## Density of states near the Fermi level and work function of films that contain nickel

The table lists the density of states near the Fermi level and work function of 15 films that contain nickel, as calculated with r2SCAN in VASP 6.6.1. The structures used had been relaxed beforehand with PBEsol.

```
crystal         crystal structure                     film  DOS within 0.2 eV of the Fermi level (states/eV per atom)  work function (eV)
CeNi2Ge2(100)              I4/mmm                    4.1 Å                                                       1.78               4.146
Ni2Ge(010)                   Pnma                    7.6 Å                                                       0.61               4.866
TiNiSi2(001)                 Pmmn                    9.7 Å                                                       0.57               3.558
NiPtSiGe(100)              Pmn2_1                    7.1 Å                                                       0.39               4.846
AlCoNiRu(110)               F-43m                    4.1 Å                                                       0.86               4.638
NiSi(010)                    Pmmn                   11.5 Å                                                       0.33               4.970
TlNi2Se2(101)              I4/mmm                    3.7 Å                                                       0.70               4.546
NiCu2Pt(010)                 C2/m                    3.9 Å                                                       1.37               4.690
NiRuSi3Ge(101)                  –  13 Å, Ge at the surface                                                       0.27               4.624
NiRuGe2(001)               P2_1/m                    6.3 Å                                                       0.46               4.724
NiCu(110)                  P4/mmm                    7.0 Å                                                       1.35               4.833
In3NiPd(11-20)               P3m1                    4.4 Å                                                       0.49               4.396
LaNi2SiGe(110)               I4mm                    6.2 Å                                                       0.58               3.759
YNi(010)                     Pnma                    8.1 Å                                                       0.68               3.428
CoNiSi2(010)               Pmc2_1                   11.5 Å                                                       0.44               4.170
```

The work function and the density of states near the Fermi level vary largely independently of each other in the table. Averaged over the 6 crystals that contain silicon, the density of states near the Fermi level is 0.43 states/eV per atom, compared with 0.92 states/eV per atom for the rest of the table.